**Tabulated change in volume per atom, maximum gap near the Fermi level and distance to the site's neighbours of carbon-doped crystals that contain silicon**

For 8 carbon-doped crystals that contain silicon, the change in volume per atom, maximum gap near the Fermi level and distance to the site's neighbours were calculated with PBEsol in Quantum ESPRESSO 7.5. The results are given in the following table.

| crystal | crystal structure | defect | change in volume (%) | max. gap near the Fermi level (eV) | mean distance to neighbours (Å) |
|---|---|---|---|---|---|
| Si2N2O | Cmc2_1 | C-doped, cell of 30 atoms | 1.4 | 3.6 | 1.8120 |
| Si2GeN4 | Cc | C-doped, cell of 28 atoms | 1.2 | 1.7 | 1.8510 |
| Si3N4 | P6_3/m | C-doped, cell of 42 atoms | 0.9 | 2.7 | 1.8097 |
| SrSi6N8 | Imm2 | C-doped, cell of 30 atoms | 0.9 | 1.8 | 1.7834 |
| ZrSi2Ge3N8 | R-3m | C-doped, cell of 28 atoms | 0.8 | 0.2 | 1.8579 |
| ZnSiN2 | R3m | C-doped, −1.2% biaxial strain in the (0001) plane, cell of 28 atoms | 0.6 | 0.4 | 1.7283 |
| SiB3 | Imma | C-doped, cell of 32 atoms | -0.9 | 1.4 | 1.7683 |
| Si | diamond | C-doped, cell of 32 atoms | -3.9 | 0.4 | 1.9805 |

At 3.6 eV, the maximum gap near the Fermi level of C-doped Si2N2O is the largest in this set. That of C-doped ZrSi2Ge3N8, at 0.2 eV, is the smallest. In general, crystals with a larger maximum gap near the Fermi level also have a larger change in volume per atom, although the relation is not strict. This does not hold for C-doped SiB3 and C-doped ZrSi2Ge3N8. The maximum gap near the Fermi level is 1.4 eV for C-doped SiB3 and 0.2 eV for C-doped ZrSi2Ge3N8, whereas the change in volume per atom is -0.9 % for C-doped SiB3 and 0.8 % for C-doped ZrSi2Ge3N8, so that the change in volume per atom of C-doped SiB3 is smaller.